Films with (110) faces that contain molybdenum: work function, mean nearest-neighbour distance and surface energy

We ran PBEsol calculations in the unnamed plane-wave code for 8 films with (110) faces that contain molybdenum and report their work function, mean nearest-neighbour distance and surface energy in the following table.

| crystal | crystal structure | film | work function (eV) | mean nearest-neighbour distance (Å) | surface energy (J/m²) |
|---|---|---|---|---|---|
| Ta3WMo2(110) | P4/mmm | 9.0 Å | 4.7 | 2.7098 | 3.03 |
| TaWMo2(110) | Heusler | 6.7 Å | 4.8 | 2.6819 | 3.35 |
| TiTa4Mo5(110) | P4/mmm | 4.5 Å | 4.6 | 2.6175 | 2.90 |
| MoSi2(110) | I4/mmm | 13.5 Å | 4.2 | 2.5498 | 2.44 |
| Ru2Mo(110) | C2/m | 10.5 Å | 4.2 | 2.5425 | 3.37 |
| MoAs2(110) | C2/m | 9.1 Å | 4.8 | 2.5228 | 1.30 |
| TaMoN(110) | P4/nmm | 8.7 Å | 3.9 | 2.1236 | 2.61 |
| WMoN2(110) | Pmm2 | 5.0 Å | 3.9 | 2.0637 | 2.12 |

In most cases, the crystal with the larger mean nearest-neighbour distance also has the larger work function. Compare TiTa4Mo5(110) and MoAs2(110): TiTa4Mo5(110) has a larger mean nearest-neighbour distance, 2.6175 Å against 2.5228 Å, and still its work function of 4.6 eV is smaller than the 4.8 eV of MoAs2(110).